The data cover 9 crystals that contain niobium. Their density, basal-plane Drude plasma energy and mean nearest-neighbour distance were computed in the unnamed plane-wave code at the r2SCAN level. The column with the mean atomic mass comes from the formula alone.

```
crystal,structure,density (g/cm³),basal-plane Drude plasma energy (eV),mean atomic mass (u),mean nearest-neighbour distance (Å)
NbAlN2,P3m1,5.1,3.17,37.0,1.94
ZrNbCN,P3m1,7.5,2.80,52.5,2.24
Nb2MoCN2,P-6m2,8.3,3.16,53.6,2.19
NbMoSiC,P3m1,7.2,3.44,57.2,2.30
NbP,WC type,6.4,1.93,61.9,2.54
HfTaNb2C2,P3m1,10.9,3.36,94.9,2.21
NbMo2,I4/mmm,9.6,7.52,94.9,2.75
HfNbGe2,P4/mmm,9.2,4.12,104.2,2.66
TaNb3,P4/mmm,10.6,8.42,114.9,2.86
```

The basal-plane Drude plasma energy and the mean atomic mass tend to rise together. Where the basal-plane Drude plasma energy is higher, the mean atomic mass is mostly higher too. Against the trend, the mean atomic mass of NbAlN2 is lower than that of NbP, at 37.0 u against 61.9 u. This holds although the basal-plane Drude plasma energy of NbAlN2 is higher, at 3.17 eV against 1.93 eV. The highest basal-plane Drude plasma energy in the table belongs to TaNb3, at 8.42 eV. The lowest belongs to NbP, at 1.93 eV.